### Calculated mean nearest-neighbour distance, density, net spin moment per atom and formation energy: crystals of space group Cm

Here you find 8 crystals of space group Cm. For each of them, the mean nearest-neighbour distance, density, net spin moment per atom and formation energy were calculated with PBEsol in VASP, and the table shows the results.

```
crystal     mean nearest-neighbour distance (Å)  density (g/cm³)  net moment per atom (μB)  formation energy (eV/atom)
Ti2FeRuO6                                 1.862            4.129                     0.410                       −1.96
MgZn2CuO4                                 1.951            4.996                     0.122                       −1.50
Mn2CuAsSe4                                2.405            5.204                     0.000                       −0.15
HfTiNbVO8                                 1.963            5.620                     0.165                       −2.97
MnHgSeS                                   2.419            6.247                     0.000                       −0.26
MnInO3                                    1.958            6.317                     0.000                       −1.69
Co4Cu                                     2.431            9.435                     1.250                        0.09
Co3Rh2Ir                                  2.524           13.054                     0.926                        0.05
```

The largest mean nearest-neighbour distance in the table belongs to Co3Rh2Ir and the smallest mean nearest-neighbour distance to Ti2FeRuO6. As a tendency, a crystal with a larger mean nearest-neighbour distance also has a higher density. One exception is Mn2CuAsSe4, whose mean nearest-neighbour distance of 2.405 Å is larger than the 1.958 Å of MnInO3, whilst its density, 5.204 g/cm³, is lower than 6.317 g/cm³. Mn2CuAsSe4 (mean nearest-neighbour distance 2.405 Å, density 5.204 g/cm³) and Co4Cu (mean nearest-neighbour distance 2.431 Å, density 9.435 g/cm³) show that two crystals with nearly equal mean nearest-neighbour distance can differ clearly in density.